**Elastic constant C12, mean nearest-neighbour distance and elastic constant C33 of crystals of space group P3m1 that contain arsenic from calculation**

The following table gives elastic constant C12, mean nearest-neighbour distance and elastic constant C33 for 16 crystals of space group P3m1 that contain arsenic. The values were obtained with PET-OMat-S, as implemented in UPET 0.3.1.

| crystal | C12 (GPa) | mean nearest-neighbour distance (Å) | C33 (GPa) |
|---|---|---|---|
| In3SbAs2 | 28.16 | 2.722 | 82.3 |
| AlIn2BAs4 | 42.91 | 2.416 | 140.8 |
| Al2B2AsN3 | 222.69 | 1.727 | 450.5 |
| VMoAs2 | 75.90 | 2.524 | 317.2 |
| GaB2Sb2As | 32.63 | 2.271 | 136.3 |
| In6SbAs4P | 30.67 | 2.671 | 90.3 |
| Ga3As2N | 53.87 | 2.233 | 162.0 |
| ScAlAs2 | 40.14 | 2.524 | 96.2 |
| AlCo2Ag2As | 92.39 | 2.440 | 83.1 |
| Al4In2AsP5 | 48.72 | 2.424 | 145.8 |
| Ga3AsN4 | 93.93 | 1.971 | 155.2 |
| NiCuSbAs | 82.53 | 2.495 | 149.7 |
| AlGaSbAs | 36.59 | 2.557 | 113.3 |
| Zn2AsI | 38.45 | 2.613 | 90.1 |
| GePbAsN | 70.81 | 2.295 | 101.4 |
| Mg4SiSn3As8 | 41.49 | 2.527 | 72.8 |

In3SbAs2 shows the largest mean nearest-neighbour distance in the table, 2.722 Å, while Al2B2AsN3 shows the smallest, 1.727 Å. The mean nearest-neighbour distance and the elastic constant C33 tend to run in opposite directions: a larger mean nearest-neighbour distance usually comes with a lower elastic constant C33. VMoAs2 does not follow this tendency: its mean nearest-neighbour distance is larger than that of GaB2Sb2As (2.524 Å compared with 2.271 Å), yet its elastic constant C33 is higher (317.2 GPa compared with 136.3 GPa). AlGaSbAs is also an exception: its mean nearest-neighbour distance is larger than that of AlCo2Ag2As (2.557 Å against 2.440 Å), yet its elastic constant C33 is higher (113.3 GPa against 83.1 GPa). For VMoAs2 and AlGaSbAs, the mean nearest-neighbour distance is 2.524 Å and 2.557 Å, nearly the same, whereas the elastic constant C33 is 317.2 GPa and 113.3 GPa.